## Calculated effective hole masses for crystals of 5 elements

For 8 crystals of 5 elements, the effective hole masses given below were calculated with LDA using GPAW 26.7.0. A relaxation with PBE preceded these calculations and fixed the structures. Only the mean atomic mass is taken from the formula. The other values are calculated.

```
crystal,structure,hole mass (mₑ),mean atomic mass (u)
NaH6SO6F,R3,5.1,12
NaLiTaNbO6,C2,2.0,40
NaH6SeO6F,R3,5.8,15
KBe2BO3F2,R32,2.6,17
NaLiTaNbO6,R3,2.9,40
Cs2SnPbBr3Cl3,Pm,0.2,94
Al4Ga2SbAs4P,C222,0.2,58
LaMgTlMoO6,F-43m,1.0,56
```

A mean effective hole mass of 4.5 mₑ holds for the 3 crystals that contain fluorine, against 1.3 mₑ for the rest. Crystals with a higher mean atomic mass mostly have a smaller effective hole mass. For NaH6SeO6F and NaH6SO6F, the mean atomic mass is 15 u and 12 u, and the effective hole mass is 5.8 mₑ and 5.1 mₑ. Here the crystal with the higher mean atomic mass has the larger effective hole mass, against the tendency.